# Crystals that contain mercury: mean nearest-neighbour distance and longitudinal speed of sound

Below are mean nearest-neighbour distance and longitudinal speed of sound for 8 crystals that contain mercury. Every value comes from MACE-MPA-0 calculations done in MACE.

```
crystal       structure  mean nearest-neighbour distance (Å)  longitudinal speed of sound (km/s)
Mg5HgO6            P2/m                               2.1276                                6.53
CdHgC2O6            R-3                               1.5139                                4.27
Ba4ZnCu2HgO8     I4/mmm                               2.1376                                3.96
Ca2CdHgS4          P3m1                               2.6373                                3.67
ZnCdHg2S4         P-42m                               2.4580                                3.62
ScZrAg3Hg3           Pm                               2.9657                                3.05
Zn2CdHg3Te6          Cm                               2.7681                                2.95
Eu3LuCd2Hg2       P-4m2                               3.3032                                2.68
```

Looking down the mean nearest-neighbour distance column, the values run from 1.5139 Å for CdHgC2O6 to 3.3032 Å for Eu3LuCd2Hg2. Sorting by longitudinal speed of sound roughly reverses the order by mean nearest-neighbour distance, with a higher longitudinal speed of sound usually meaning a smaller mean nearest-neighbour distance. Compared with CdHgC2O6, Mg5HgO6 has a higher longitudinal speed of sound, 6.53 km/s against 4.27 km/s, and nevertheless a larger mean nearest-neighbour distance, 2.1276 Å against 1.5139 Å.